The densities of states near the Fermi level of crystals of two elements

Here are the densities of states near the Fermi level I calculated for 9 crystals of two elements, using HSE06 as implemented in VASP 6.6.1. The geometries come from an earlier relaxation with PBEsol, not from these calculations. Unlike the other columns, the mean atomic mass was not calculated but simply taken from the formula.

```
crystal  structure  DOS within 0.2 eV of the Fermi level (states/eV per atom)  mean atomic mass (u)
AgAu          R-3m                                                      0.224                 152.4
Re5Mo3      P4/mmm                                                      0.682                 152.4
HgSe     rock salt                                                      0.391                 139.8
GdZn     CsCl type                                                      0.451                 111.3
CuAg        P4/mmm                                                      0.221                  85.7
ZrSe     NiAs type                                                      0.210                  85.1
AlMo3        Fm-3m                                                      0.603                  78.7
AlTe     rock salt                                                      0.386                  77.3
GaAs     NiAs type                                                      0.315                  72.3
```

No crystal in the table has a density of states near the Fermi level above that of Re5Mo3, which is 0.682 states/eV per atom, or below that of ZrSe, which is 0.210 states/eV per atom. Between the density of states near the Fermi level and the mean atomic mass I can see no clear relation in this table. With a density of states near the Fermi level of 0.391 states/eV per atom, HgSe is almost level with AlTe at 0.386 states/eV per atom, but the mean atomic mass is 139.8 u for HgSe and 77.3 u for AlTe.